Below, Debye temperature and maximum zone-centre phonon frequency without LO shift for 11 crystals of three elements. All of it was calculated in MACE at the MACE-MPA-0 level.

```
crystal	elastic Debye temperature (K)	max. phonon at Γ, no LO shift (cm⁻¹)
LiPdSn2 (Heusler)	164.79	226
NiReSb (half-Heusler)	194.05	207
Pd5Pt3Ge8 (Pm)	260.66	215
MnSnS3 (R3)	273.79	268
Ni2AgAu (P2/m)	278.04	226
Nb2Co5Ir (Amm2)	439.57	243
Sc3InO (Pm-3m)	442.53	362
ZrHf4N5 (I4/m)	470.56	486
Fe3Ni8Rh (C2/m)	491.69	281
Si5PbN8 (Pm)	569.78	922
ZrTi3Si4 (Cmc2_1)	573.31	438
```

The Debye temperature spans from LiPdSn2, at 164.79 K, to ZrTi3Si4, at 573.31 K. A higher maximum zone-centre phonon frequency without LO shift usually comes with a higher Debye temperature here, with some exceptions. Compare LiPdSn2 and Pd5Pt3Ge8. The maximum zone-centre phonon frequency without LO shift of LiPdSn2 is higher (226 cm⁻¹ against 215 cm⁻¹), but its Debye temperature is lower (164.79 K against 260.66 K).